Using Quantum ESPRESSO with PBEsol, we computed the Fermi velocities of 10 crystals that contain selenium. The table summarizes the results. No calculation is needed for the mean atomic mass, which the formula fixes.

```
crystal,structure,mean atomic mass (u),mean Fermi velocity (×10⁵ m/s)
Mn2SeS,P3m1,55.23,1.70
Mn2SeS,P-6m2,55.23,2.99
KMnSe2,R3m,62.99,2.15
TiCrSe2,P-3m1,64.45,2.79
CrCuSe2,R3m,68.37,2.05
ZnCuSe2,R3m,71.72,4.60
NaGaTeSe,P4mm,74.82,7.23
CdCuSe2,R3m,83.47,4.19
PdSe,rock salt,92.70,9.55
AuSbSeS,Amm2,107.44,8.11
```

- The highest Fermi velocity in the table belongs to PdSe (9.55 ×10⁵ m/s), the lowest to Mn2SeS (P3m1) (1.70 ×10⁵ m/s).
- Broadly, a higher Fermi velocity goes with a higher mean atomic mass in this set.
- Despite a Fermi velocity of 2.99 ×10⁵ m/s, higher than the 2.05 ×10⁵ m/s of CrCuSe2, Mn2SeS (P-6m2) has a mean atomic mass of 55.23 u, which is lower than the 68.37 u of CrCuSe2.
- Averaged over the 3 entries that contain manganese, the Fermi velocity is 2.28 ×10⁵ m/s. For the rest it is 5.50 ×10⁵ m/s.